For 7 crystals that contain arsenic, the band gap and effective electron mass were calculated with WC, using GPAW 26.7.0. The table collects the results. All calculations start from structures that had been relaxed with r2SCAN. Band gaps calculated with WC are usually smaller than measured ones.

```
crystal       structure  band gap (eV)  electron mass (mₑ)
SrMg2AsP           P4mm           1.59               0.358
Al4As3P            Pmm2           1.19               0.300
Al2SbAs          Pmn2_1           0.78               0.342
Al3Ga3Sb2As4         Cm           0.58               0.059
Ga3In3AsP5         P3m1           0.52               0.051
Al3GaSb3As           Pm           0.46               0.140
Al3GaSb2As2          Pm           0.30               0.069
```

In general, the effective electron mass is larger where the band gap is larger, though not in every case. Al3Ga3Sb2As4 and Al3GaSb3As go against the tendency. With 0.58 eV against 0.46 eV, the band gap of Al3Ga3Sb2As4 is larger, while its effective electron mass, 0.059 mₑ, is smaller than that of Al3GaSb3As, 0.140 mₑ. Another exception: Ga3In3AsP5 has a larger band gap than Al3GaSb2As2 (0.52 eV against 0.30 eV), yet its effective electron mass is smaller, 0.051 mₑ compared with 0.069 mₑ. Among the 4 crystals that contain gallium, the mean band gap is 0.46 eV. The other crystals give a mean of 1.19 eV.